## Aluminium-doped crystals that contain carbon compared by maximum gap near the Fermi level and substitution energy

For 11 aluminium-doped crystals that contain carbon, the table gives maximum gap near the Fermi level and substitution energy. Everything in it was computed with PBE in VASP.

```
crystal,crystal structure,defect,max. gap near the Fermi level (eV),substitution energy (eV)
LiC,Immm,"Al-doped, −1.5% biaxial strain in the (100) plane, cell of 32 atoms",1.052,3.4
SiC,P6_3mc,"Al-doped, cell of 32 atoms",2.056,1.6
TiSi3C4,P3m1,"Al-doped, cell of 32 atoms",0.787,1.6
Si4GeC5,P3m1,"Al-doped, cell of 40 atoms",1.442,1.4
HfSiC2,P3m1,"Al-doped, cell of 32 atoms",1.025,0.9
Na2CO3,C2/m,"Al-doped, cell of 48 atoms",3.442,0.9
SiSnC2,R3m,"Al-doped, cell of 28 atoms",1.104,0.6
SiPbC2,P-4m2,"Al-doped, cell of 32 atoms",0.925,0.4
GeSnC2,P3m1,"Al-doped, cell of 32 atoms",1.427,-0.3
Si5SnC6,Cm,"Al-doped, cell of 48 atoms",1.377,-1.0
Si2SnC3,P3m1,"Al-doped, cell of 24 atoms",0.790,-1.8
```

At the top end for maximum gap near the Fermi level is Al-doped Na2CO3 with 3.442 eV. At the bottom is Al-doped TiSi3C4 with 0.787 eV. I don't see any clear relation between the maximum gap near the Fermi level and the substitution energy in this table. The defects are neutral, and their energies refer to atoms exchanged with the pure elements.